Calculated defect formation energy and maximum shift of a host atom for point defects in crystals that contain silicon

Listed below are the defect formation energy and maximum shift of a host atom of 11 point defects in crystals that contain silicon. All values were calculated with PBEsol using GPAW 26.7.0.

```
crystal	crystal structure	defect	defect formation energy (eV)	max. shift of a host atom (Å)
Si5Sn	I-4m2	F interstitial, cell of 31 atoms	-1.63	0.02
Si5Ge3	Cm	Ge-on-Si antisite (site 2 of 5), cell of 32 atoms	-0.05	0.04
Si3Sn	R3m	Cu interstitial, cell of 29 atoms	1.14	0.05
Si	P6_3/mmc	Li interstitial, cell of 37 atoms	0.07	0.07
ZrSiTe	P4/nmm	Si vacancy, cell of 23 atoms	2.56	0.08
SiGe	Cm	Si interstitial, cell of 37 atoms	3.24	0.19
Si3Ge	C2/m	Si interstitial, cell of 33 atoms	3.35	0.28
TaSi4C5	P3m1	Ta vacancy, cell of 39 atoms	3.62	0.29
SiGeO4	P2_1	O vacancy (site 2 of 4), cell of 23 atoms	3.05	0.37
Si7Ge	Pm	Si vacancy (site 5 of 7), cell of 31 atoms	3.43	0.63
ZrCuSiP	P4/nmm	P interstitial, cell of 33 atoms	3.37	2.06
```

- Crystals with a higher defect formation energy tend to have a larger maximum shift of a host atom as well.
- This does not hold for the Si interstitial in Si3Ge and the O vacancy in SiGeO4. The defect formation energy of the Si interstitial in Si3Ge is higher, 3.35 eV against 3.05 eV, while its maximum shift of a host atom is smaller, 0.28 Å against 0.37 Å.
- Despite almost equal values of defect formation energy, 3.35 eV for the Si interstitial in Si3Ge and 3.37 eV for the P interstitial in ZrCuSiP, the maximum shift of a host atom is 0.28 Å for the one and 2.06 Å for the other.
- Among the crystals listed, the maximum shift of a host atom is largest for the P interstitial in ZrCuSiP at 2.06 Å and smallest for the F interstitial in Si5Sn at 0.02 Å.

With atoms exchanged with the pure elements as reference, the energies of the neutral defects are given.